For 15 crystals that contain niobium, the table gives elastic constant C12 and mean nearest-neighbour distance as calculated with AM05 in SIESTA 5.4.2. The mean atomic mass needs no calculation beyond the formula.

<table>
<tr><th>crystal</th><th>structure</th><th>mean atomic mass (u)</th><th>C12 (GPa)</th><th>mean nearest-neighbour distance (Å)</th></tr>
<tr><td>NbP</td><td>WC type</td><td>61.94</td><td>123.8</td><td>2.523</td></tr>
<tr><td>BaSr2Nb3O9</td><td>P-3m1</td><td>49.02</td><td>116.1</td><td>2.182</td></tr>
<tr><td>NbCu3S4</td><td>P-43m</td><td>51.47</td><td>12.6</td><td>2.326</td></tr>
<tr><td>NbNiSi</td><td>half-Heusler</td><td>59.89</td><td>141.3</td><td>2.431</td></tr>
<tr><td>NbCu3Se4</td><td>P-43m</td><td>74.93</td><td>15.0</td><td>2.455</td></tr>
<tr><td>NbN</td><td>WC type</td><td>53.46</td><td>214.9</td><td>2.218</td></tr>
<tr><td>BaNbO3</td><td>cubic perovskite</td><td>55.65</td><td>95.7</td><td>2.213</td></tr>
<tr><td>NbO</td><td>Pm-3m</td><td>54.45</td><td>101.8</td><td>2.097</td></tr>
<tr><td>NbN</td><td>I4_1md</td><td>53.46</td><td>159.9</td><td>2.207</td></tr>
<tr><td>NbCu3Te4</td><td>P-43m</td><td>99.24</td><td>16.9</td><td>2.611</td></tr>
<tr><td>NbAs</td><td>I4_1md</td><td>83.91</td><td>149.2</td><td>2.609</td></tr>
<tr><td>NbN</td><td>rock salt</td><td>53.46</td><td>147.0</td><td>2.193</td></tr>
<tr><td>LiNbO3</td><td>R3c</td><td>29.57</td><td>49.1</td><td>1.927</td></tr>
<tr><td>NbP</td><td>I4_1md</td><td>61.94</td><td>168.8</td><td>2.517</td></tr>
<tr><td>TaNbC2</td><td>P4/mmm</td><td>74.47</td><td>258.1</td><td>2.219</td></tr>
</table>

Of all entries, TaNbC2 has the highest elastic constant C12 (258.1 GPa) and NbCu3S4 the lowest (12.6 GPa). In this table, mean atomic mass and elastic constant C12 show no clear relation. The mean atomic mass hardly differs between NbCu3Se4 (74.93 u) and TaNbC2 (74.47 u), while the elastic constant C12 does (15.0 GPa against 258.1 GPa).